The entries of the following table give the band gap and effective electron mass of 8 crystals of space group I-4 that contain oxygen, as computed with PBE in VASP. The geometries were taken from an earlier relaxation with r2SCAN. The column for the mean atomic mass requires no calculation, as its values are determined by the chemical formula alone.

```
crystal     band gap (eV)  electron mass (mₑ)  mean atomic mass (u)
Zn4SiGeO8           2.402                 0.3                    35
WPb2TeO8            2.493                 1.4                    71
HfSiGeSnO8          2.737                 0.4                    44
Ca2WTeO8            3.031                 1.1                    43
HfSi2SnO8           3.067                 0.5                    40
Sr2WTeO8            3.130                 1.0                    51
Ba2WTeO8            3.232                 1.0                    60
SrMgZrSnO6          3.355                 0.4                    42
```

On the whole, the effective electron mass follows the mean atomic mass, with crystals of higher mean atomic mass mostly showing a larger effective electron mass. Comparing HfSiGeSnO8 with HfSi2SnO8 shows a departure from the tendency: HfSiGeSnO8 has the higher mean atomic mass (44 u versus 40 u) but the smaller effective electron mass (0.4 mₑ versus 0.5 mₑ).

The effective electron mass ranges from 0.3 mₑ for Zn4SiGeO8 to 1.4 mₑ for WPb2TeO8. Averaged over the 4 crystals that contain tellurium, the effective electron mass is 1.1 mₑ, compared with 0.4 mₑ for the others.